### Calculated volume per atom, bulk modulus, Poisson's ratio and maximum zone-centre phonon frequency without LO shift of crystals that contain titanium

Calculations with SevenNet-0, carried out in SevenNet, provide the volume per atom, bulk modulus, Poisson's ratio and maximum zone-centre phonon frequency without LO shift of the 10 crystals that contain titanium listed in the table below.

```
crystal           volume per atom (Å³)  bulk modulus (GPa)  Poisson's ratio  max. phonon at Γ, no LO shift (cm⁻¹)
Ti2SiGeO8 (C2/m)                 9.780                 211             0.26                                787.00
ZrTiCN (P4/mmm)                 11.505                 251             0.27                                511.20
Hf2TiNbO8 (P1)                  11.149                 154             0.29                                645.23
Ti5NbN6 (P-3m1)                  9.860                 280             0.31                                594.40
BaZrTi2O7 (Imma)                12.719                 159             0.31                                883.23
ZrTi2NbO8 (Imm2)                11.780                 189             0.32                                647.41
Hf2Ti3TaN6 (Cm)                 10.566                 290             0.34                                567.15
Ti4W2CN (P-3m1)                 13.311                 220             0.37                                534.04
TiCrN2 (P4/mmm)                  9.334                 319             0.37                                348.56
Ti3TaCN3 (P-6m2)                11.806                 221             0.40                                540.13
```

The highest maximum zone-centre phonon frequency without LO shift in the table belongs to BaZrTi2O7, at 883.23 cm⁻¹, while the lowest is that of TiCrN2, at 348.56 cm⁻¹. On the whole, the bulk modulus is lower where the maximum zone-centre phonon frequency without LO shift is higher. Compared with Ti4W2CN, Ti5NbN6 has the higher maximum zone-centre phonon frequency without LO shift (594.40 cm⁻¹ against 534.04 cm⁻¹) and nevertheless the higher bulk modulus (280 GPa against 220 GPa), contrary to the tendency. The same irregularity appears for Ti2SiGeO8 relative to Hf2TiNbO8. Here Ti2SiGeO8 has the higher maximum zone-centre phonon frequency without LO shift of the two, with 787.00 cm⁻¹ against 645.23 cm⁻¹, and yet its bulk modulus is higher, amounting to 211 GPa as against 154 GPa for Hf2TiNbO8. A mean maximum zone-centre phonon frequency without LO shift of 740.72 cm⁻¹ is found for the 4 crystals that contain oxygen, compared with 515.91 cm⁻¹ for the rest of the table.